## Results for crystals of two elements: effective hole mass and band gap

The table below lists the effective hole mass and band gap of 10 crystals of two elements. All values were calculated with PBEsol in SIESTA 5.4.2. The structures used here come from an earlier relaxation with PBE.

| crystal | hole mass (mₑ) | band gap (eV) |
|---|---|---|
| Ta2O5 (Pmm2) | 1.78 | 1.8 |
| Ta2O5 (Cm) | 2.16 | 2.9 |
| Ta3N5 (Cmcm) | 0.53 | 1.1 |
| Nb2O5 (C2/c) | 4.09 | 2.4 |
| SiGe (Cm) | 0.13 | 0.5 |
| SiC11 (Cm) | 0.49 | 2.0 |
| Si13Ge (R3m) | 0.21 | 0.5 |
| TiO2 (rutile) | 2.96 | 1.8 |
| Si3N4 (P6_3/m) | 0.98 | 4.0 |
| Si9Ge (R3m) | 0.20 | 0.5 |

The band gap and the effective hole mass mostly move in the same direction. A crystal with a larger band gap usually also has a larger effective hole mass. Comparing Si3N4 with TiO2 shows an exception. The band gap of Si3N4 is larger (4.0 eV against 1.8 eV), while its effective hole mass is smaller (0.98 mₑ against 2.96 mₑ).

The 4 crystals that contain oxygen have a mean effective hole mass of 2.75 mₑ. For the others, the mean is 0.42 mₑ. The largest effective hole mass in the table belongs to Nb2O5 (4.09 mₑ), and the smallest belongs to SiGe (0.13 mₑ).